## Overview of the minimum direct gap and formation energy of crystals of space group Amm2

The table below lists the minimum direct gap and formation energy of 15 crystals of space group Amm2, which I calculated with LDA in CP2K. Note on the mean atomic mass: it follows from the formula and does not depend on the calculations. Whether all of these crystals can be prepared is not something these calculations show. Several exist only as hypothetical structures.

\begin{tabular}{lrrr}
\hline
crystal & minimum direct gap (eV) & mean atomic mass (u) & formation energy (eV/atom) \\
\hline
GaB5P2N4 & 0.6 & 20 & -0.418 \\
AlBP2 & 1.0 & 25 & 0.182 \\
KScTi2O6 & 3.0 & 28 & -3.257 \\
Mg3Zn5O8 & 1.4 & 33 & -2.040 \\
SnSiO3 & 2.2 & 39 & -1.378 \\
AlGa3P4 & 1.5 & 45 & -0.479 \\
ZnCdSn4O10 & 1.0 & 51 & -1.662 \\
Al2In2SbP3 & 0.6 & 62 & -0.294 \\
ZrTiPb2O6 & 2.1 & 65 & -2.650 \\
Al2In2As3P & 0.9 & 67 & -0.355 \\
SnPbO3 & 2.3 & 75 & -1.535 \\
La2I3F3 & 2.4 & 89 & -2.957 \\
La2I3Cl3 & 1.7 & 96 & -2.292 \\
In2IBr & 0.9 & 109 & -0.808 \\
La2I3Br3 & 1.7 & 112 & -2.192 \\
\hline
\end{tabular}

In general, the minimum direct gap is smaller where the formation energy is higher, though not in every case. The tendency does not hold for SnPbO3 and La2I3Cl3. The formation energy of SnPbO3 is higher (-1.535 eV/atom, against -2.292 eV/atom for La2I3Cl3). Its minimum direct gap is larger (2.3 eV, against 1.7 eV).

I also find the tendency broken for AlBP2 and GaB5P2N4. Here AlBP2 has a formation energy of 0.182 eV/atom and GaB5P2N4 one of -0.418 eV/atom, so the formation energy of AlBP2 is higher, but the minimum direct gap of AlBP2 is larger, at 1.0 eV against 0.6 eV. Averaged over the 5 crystals that contain phosphorus, the minimum direct gap is 0.9 eV. For the remaining crystals, the mean is 1.9 eV.